## Results for crystals that contain boron: Fermi velocity and density of states near the Fermi level

I've put the Fermi velocity and density of states near the Fermi level of 12 crystals that contain boron into the table below. The figures come from PBEsol calculations run in FLEUR. The structures had already been relaxed with r2SCAN before any of these calculations. Just to be clear, the mean atomic masses are not computed results but are simply derived from the formulae.

| crystal | structure | mean atomic mass (u) | mean Fermi velocity (×10⁵ m/s) | DOS within 0.2 eV of the Fermi level (states/eV per atom) |
|---|---|---|---|---|
| BP | NiAs type | 21 | 10.62 | 0.27 |
| Nb2BC | R-3m | 52 | 4.96 | 0.40 |
| BSbAsP | R3m | 60 | 12.59 | 0.23 |
| BP | rock salt | 21 | 11.02 | 0.38 |
| InBC | P-6m2 | 46 | 7.12 | 0.26 |
| TaNbB2 | P4/mmm | 74 | 5.50 | 0.20 |
| TaB2 | P6/mmm | 68 | 8.73 | 0.34 |
| MoB | Cmcm | 53 | 5.80 | 0.45 |
| NbB2 | P6/mmm | 38 | 8.18 | 0.34 |
| NiB | Cmcm | 35 | 4.70 | 0.29 |
| ScB2 | P6/mmm | 22 | 6.01 | 0.31 |
| WB2 | P6/mmm | 68 | 7.25 | 0.46 |

Comparing mean atomic mass with Fermi velocity across these crystals, I find no recognisable pattern. The Fermi velocity hardly differs between InBC (7.12 ×10⁵ m/s) and WB2 (7.25 ×10⁵ m/s), whereas the mean atomic mass does: 46 u for InBC, 68 u for WB2.